### Computed outward shift of the neighbours, maximum shift of a host atom and density of states near the Fermi level for point defects in crystals that contain selenium

The following table gives calculated outward shift of the neighbours, maximum shift of a host atom and density of states near the Fermi level for 12 point defects in crystals that contain selenium. The calculations used PBE+D3(BJ) and were carried out in VASP 6.6.1.

```
crystal	crystal structure	defect	mean outward shift of neighbours (Å)	max. shift of a host atom (Å)	DOS within 0.4 eV of the Fermi level (states/eV per atom)
ScNbSe2S2	P3m1	S-on-Se antisite (next to 3 Sc), cell of 24 atoms	-0.04	0.066	0.701
ZrSe3	P2_1/m	Zr vacancy, cell of 31 atoms	-0.01	0.465	0.327
TaWSe3S	P3m1	Se-on-W antisite, cell of 24 atoms	0.11	0.179	0.500
ZrPtTeSe3	P3m1	Pt vacancy, cell of 23 atoms	-0.17	0.750	0.345
GeSnSe4	P-3m1	Ge-on-Sn antisite, cell of 36 atoms	-0.11	0.123	0.288
Pt3Se5S	P3m1	Pt vacancy (site 3 of 3), cell of 35 atoms	0.05	0.179	0.344
VWSe4	P-6m2	W vacancy, cell of 23 atoms	-0.03	0.040	0.577
Hf2TeSe3	P3m1	Te vacancy, cell of 23 atoms	0.00	0.037	0.328
NbWSeS3	P3m1	W vacancy, cell of 23 atoms	0.01	0.128	0.631
PtTeSe	P3m1	Te-on-Se antisite, cell of 27 atoms	0.03	0.027	0.337
HfTeSe	P3m1	Hf vacancy (next to 6 Se), cell of 35 atoms	-0.01	0.135	0.405
TaWSe2S2	P3m1	Se-on-W antisite, cell of 24 atoms	0.10	0.190	0.491
```

There is no clear connection here between density of states near the Fermi level and outward shift of the neighbours. The density of states near the Fermi level spans a range from 0.288 states/eV per atom for the Ge-on-Sn antisite in GeSnSe4 up to 0.701 states/eV per atom for the S-on-Se antisite in ScNbSe2S2.